## Results for point defects in crystals that contain molybdenum: change in volume per atom and distance to the site's neighbours

The table below lists the change in volume per atom and distance to the site's neighbours of 16 point defects in crystals that contain molybdenum, all calculated with r2SCAN+rVV10 in the unnamed plane-wave code.

```
crystal    crystal structure                      defect  change in volume (%)  mean distance to neighbours (Å)
ReMo3Te8                Pmm2                    12.5% Sb                  −2.7                             2.74
TaMoSe4                P-6m2   P-doped, cell of 24 atoms                  −0.7                             2.40
WMoN2                   P3m1   C-doped, cell of 32 atoms                   0.2                             2.15
MoTeS                    R3m                    8.33% As                  −0.5                             2.54
VMoN2               P6_3/mmc  Ni-doped, cell of 32 atoms                   0.5                             2.14
TaMoS4                 P-6m2                      25% Sb                   2.7                             2.59
MoSe2               P6_3/mmc  Co-doped, cell of 24 atoms                  −0.1                             2.48
InMo3Se3              P6_3/m                    16.7% Cl                  −0.9                             2.64
ZrMoSe4                P-6m2  Sb-doped, cell of 24 atoms                   0.5                             3.03
RuMo                 WC type   W-doped, cell of 36 atoms                   0.1                             2.73
NbAl10Mo                 R-3  Ta-doped, cell of 48 atoms                   0.7                             2.81
MoTe2               P6_3/mmc                    2.78% Se                  −0.5                             2.54
WMoTe2Se2               P3m1                    16.7% Sb                   3.0                             2.77
MoO3                    Pnma                      25% Au                  −1.3                             1.94
MoS2                P6_3/mmc  Pt-doped, cell of 24 atoms                   1.8                             2.44
CsLiMoO4               F-43m  Co-doped, cell of 28 atoms                   1.6                             1.89
```

The change in volume per atom ranges from −2.7 % for ReMo3Te8 with 12.5% Sb to 3.0 % for WMoTe2Se2 with 16.7% Sb. The change in volume per atom and the distance to the site's neighbours do not appear to be related in any systematic way here. Averaged over the 3 crystals that contain sulfur, the change in volume per atom is 1.3 %. For the remaining crystals it is 0.0 %.